## Calculated change in volume per atom and distance to the site's neighbours of vanadium-doped crystals

The table below lists the change in volume per atom and distance to the site's neighbours of 17 vanadium-doped crystals, all calculated with PBE in the unnamed plane-wave code.

| crystal | crystal structure | defect | change in volume (%) | mean distance to neighbours (Å) |
|---|---|---|---|---|
| TiTaSi4 | F222 | V-doped, cell of 36 atoms | -0.7 | 2.8333 |
| TiW7 | P2/m | V-doped, cell of 32 atoms | -0.5 | 2.7294 |
| Si2GeN4 | Cc | V-doped, cell of 28 atoms | 2.1 | 1.8748 |
| MgZn2HgTe4 | P-4m2 | V-doped, cell of 32 atoms | 0.5 | 2.7037 |
| Li2MgMn3O8 | R-3m | V-doped, cell of 28 atoms | 0.5 | 1.9338 |
| HfTa2C3 | Immm | V-doped, cell of 30 atoms | -1.0 | 2.2292 |
| ZrTiS4 | Pmmn | V-doped, cell of 24 atoms | -0.3 | 2.4231 |
| ZrHfTi2O8 | Pmm2 | V-doped, cell of 24 atoms | -0.5 | 1.9630 |
| Ba2TiSnO6 | Pmm2 | V-doped, cell of 40 atoms | -0.1 | 1.9620 |
| TiH2 | fluorite | V-doped, cell of 24 atoms | -1.8 | 1.8527 |
| TiNb3N4 | Imm2 | V-doped, cell of 32 atoms | -0.6 | 2.1805 |
| Zr3HfO8 | Pmm2 | V-doped, cell of 48 atoms | 0.1 | 1.8537 |
| TaNbC2 | P-6m2 | V-doped, cell of 32 atoms | -1.2 | 2.0952 |
| ReMoO6 | P4/nmm | V-doped, cell of 32 atoms | 4.9 | 1.9753 |
| Zr4HfO10 | I4/m | V-doped, cell of 60 atoms | -0.8 | 2.1352 |
| HfSnO4 | I4_1/amd | V-doped, cell of 24 atoms | -2.3 | 2.2036 |
| Hf2Nb3WN6 | P3m1 | V-doped, cell of 48 atoms | -0.6 | 2.1757 |

Knowing the change in volume per atom of a crystal in this set says little about its distance to the site's neighbours.